## Computed effective electron mass, effective hole mass and minimum direct gap of crystals of four elements

This table holds the effective electron mass, effective hole mass and minimum direct gap that I calculated for 10 crystals of four elements. The calculations were done with PBEsol in VASP. Unlike the other values, the mean atomic mass follows from the formula alone.

```
crystal             electron mass (mₑ)  hole mass (mₑ)  minimum direct gap (eV)  mean atomic mass (u)
Zr2SiGeO8 (P3)                    0.79             2.2                     4.72                 34.26
ZrSn2Pb3O9 (P4mm)                 0.37             1.0                     2.55                 72.95
LaNbSn2O6 (Fm-3m)                 0.26             0.4                     1.19                 56.52
AlIn3B2N6 (Cm)                    0.21             0.4                     0.67                 39.76
SnPbBi2O6 (R32)                   1.37             0.3                     0.78                 83.99
ScIn3B2N6 (Cm)                    0.19             0.3                     0.51                 41.26
MgZn4Se4S (R3m)                   0.12             0.3                     1.38                 63.38
AlInAsP (Cm)                      0.10             0.2                     1.02                 61.92
CsPbBrCl2 (P4/mmm)                0.20             0.2                     1.53                 98.18
Cs2Pb2I3Br3 (Pmmm)                0.15             0.1                     1.11                130.06
```

Sorting by effective hole mass shows a tendency: the crystals with a larger effective hole mass mostly have a larger effective electron mass. LaNbSn2O6 and SnPbBi2O6 are an exception. LaNbSn2O6 has the larger effective hole mass (0.4 mₑ against 0.3 mₑ). Yet its effective electron mass is smaller, at 0.26 mₑ against 1.37 mₑ. Another exception concerns MgZn4Se4S and CsPbBrCl2: MgZn4Se4S has the larger effective hole mass (0.3 mₑ against 0.2 mₑ), yet its effective electron mass is smaller than that of CsPbBrCl2 (0.12 mₑ against 0.20 mₑ).